Crystals that contain oxygen: shear modulus, elastic constant C33 and electronic permittivity

This table holds calculated shear modulus, elastic constant C33 and electronic permittivity for 12 crystals that contain oxygen. The method was PBE, run in VASP 6.6.1.

| crystal | structure | shear modulus (GPa) | C33 (GPa) | electronic relative permittivity |
|---|---|---|---|---|
| LiLaTi2O6 | P4/mmm | 84.89 | 303.9 | 6.34 |
| LiNbMoO6 | R3 | 23.31 | 170.1 | 5.73 |
| HfTiSiGeO8 | I-4m2 | 92.17 | 388.7 | 5.10 |
| NaLiTa2O6 | R3 | 71.64 | 221.1 | 4.98 |
| ScIn3O6 | R3 | 63.34 | 211.4 | 4.87 |
| ScTaO4 | I-4m2 | 55.47 | 182.7 | 4.75 |
| LaYGa2O6 | P-3m1 | 56.63 | 216.3 | 4.36 |
| Mg2TiGeO6 | R3 | 85.15 | 268.3 | 4.31 |
| MgZrO3 | R-3 | 70.24 | 216.1 | 4.10 |
| SnSiO4 | I4_1/amd | 83.90 | 413.1 | 3.97 |
| MgGeO3 | R32 | 96.51 | 335.0 | 3.87 |
| GeO2 | P3_221 | 25.66 | 94.2 | 3.12 |

MgGeO3 has the highest shear modulus in the table, at 96.51 GPa. LiNbMoO6 has the lowest shear modulus, at 23.31 GPa. Here shear modulus and elastic constant C33 mostly rise together. A higher shear modulus usually comes with a higher elastic constant C33. Mg2TiGeO6 is an exception. Its shear modulus is higher than that of SnSiO4 (85.15 GPa against 83.90 GPa). Yet its elastic constant C33 is lower: 268.3 GPa against 413.1 GPa. A near match in shear modulus (85.15 GPa for Mg2TiGeO6, 83.90 GPa for SnSiO4) does not mean a near match in elastic constant C33. Here it is 268.3 GPa against 413.1 GPa. Split the table in two. The 3 crystals that contain titanium have a mean shear modulus of 87.40 GPa. The others have a mean of 60.74 GPa. Whether each crystal can be made is not shown by these calculations. Some exist only on paper.